Results for crystals that contain cobalt: elastic constant C12 and minimum optical phonon frequency

UPET calculations at the PET-OMat-S level provide the elastic constant C12 and minimum optical phonon frequency listed here for 15 crystals that contain cobalt.

| crystal | C12 (GPa) | min. optical phonon at Γ (cm⁻¹) |
|---|---|---|
| Na2MnCoAs2 (P-4m2) | 19 | 107.90 |
| CaFeCoP2 (I-4m2) | 67 | 193.23 |
| Mn3Co3Sn2 (P-4m2) | 101 | 92.44 |
| Co2PdRuSi8 (R3m) | 105 | 60.33 |
| AlCoNi2 (R3m) | 114 | 104.03 |
| Co7Ir3 (P3m1) | 125 | 38.50 |
| Al3Co4 (I4/mmm) | 132 | 124.80 |
| Co4WMo (F-43m) | 135 | −55.96 |
| Co6Ni5Rh (P3m1) | 136 | 36.83 |
| TiCo4W (F-43m) | 148 | −81.34 |
| V2CoRuO6 (R3) | 148 | 127.84 |
| Co2RuMo3Si3 (P3m1) | 155 | 39.74 |
| MnAl2CoPt4 (R-3m) | 171 | 31.03 |
| HfCoNiRu (F-43m) | 182 | 145.53 |
| CoNi3N (R3m) | 197 | 99.03 |

The highest minimum optical phonon frequency in the table belongs to CaFeCoP2 (193.23 cm⁻¹), the lowest to TiCo4W (−81.34 cm⁻¹). There is no clear link between elastic constant C12 and minimum optical phonon frequency among these crystals.

Negative entries in the frequency table below should be read as imaginary frequencies. Where they occur, the structure is not stable in this form.